## Minimum direct gaps across crystals of two elements

The table lists the minimum direct gaps of 8 crystals of two elements, calculated with AK13 in VASP. Geometries were relaxed with HSE06+D3 before the runs reported here. The mean atomic mass is not a calculated result but follows from the formula.

| crystal | structure | minimum direct gap (eV) | mean atomic mass (u) |
|---|---|---|---|
| InSe | R3m | 1.64 | 97 |
| CO2 | Pnma | 8.58 | 15 |
| MoSe2 | R3m | 1.55 | 85 |
| Te2C | P4_2/mnm | 1.99 | 89 |
| WS2 | P6_3/mmc | 1.94 | 83 |
| CS2 | rutile | 3.56 | 25 |
| CO2 | rutile | 8.70 | 15 |
| SiS2 | CdI2 type | 2.92 | 31 |

Of all entries, CO2 (rutile) has the largest minimum direct gap, at 8.70 eV, and MoSe2 the smallest, at 1.55 eV. Across the table, mean atomic mass and minimum direct gap mostly move in opposite directions, a higher mean atomic mass usually meaning a smaller minimum direct gap. Compare InSe and MoSe2: InSe has the higher mean atomic mass, 97 u against 85 u, yet its minimum direct gap of 1.64 eV is larger than the 1.55 eV found for MoSe2. Taken as a group, the 4 crystals that contain carbon have a mean minimum direct gap of 5.71 eV, while the others have one of 2.01 eV.